### Gap between filled and empty levels and maximum atomic spin moment of point defects in crystals that contain oxygen

The table below holds calculated values of gap between filled and empty levels and maximum atomic spin moment for 10 point defects in crystals that contain oxygen. All of them come from r2SCAN runs in GPAW 26.7.0. We take the crystal structures from an earlier relaxation with PBE.

```
crystal,crystal structure,defect,gap between filled and empty levels (eV),max. spin moment of an atom (μB)
HfSi2SnO8,I-4m2,25% B,0.302,0.2
Y2O3,R-3c,"H interstitial, cell of 31 atoms",2.026,0.2
Al3GaO6,R3,"Ge-doped, cell of 40 atoms",0.417,0.3
NaLiTaNbO6,C2,"Cu interstitial, cell of 31 atoms",0.000,0.3
AlIn3O6,R3,"In vacancy (site 3 of 3), cell of 39 atoms",0.000,0.3
Si2GeSnO8,Cmmm,"Si vacancy, cell of 23 atoms",0.000,0.4
ScAlGa2O6,Cm,"Ga vacancy (site 2 of 2), cell of 29 atoms",0.711,0.4
CdSnO3,R-3,"Sn vacancy, cell of 29 atoms",0.038,0.5
V2O5,Pnma,"V vacancy (5-fold site), cell of 27 atoms",0.487,0.8
CaMnO3,Pnma,8.33% N,0.331,2.8
```

The maximum atomic spin moment and the gap between filled and empty levels show no clear relation in this table.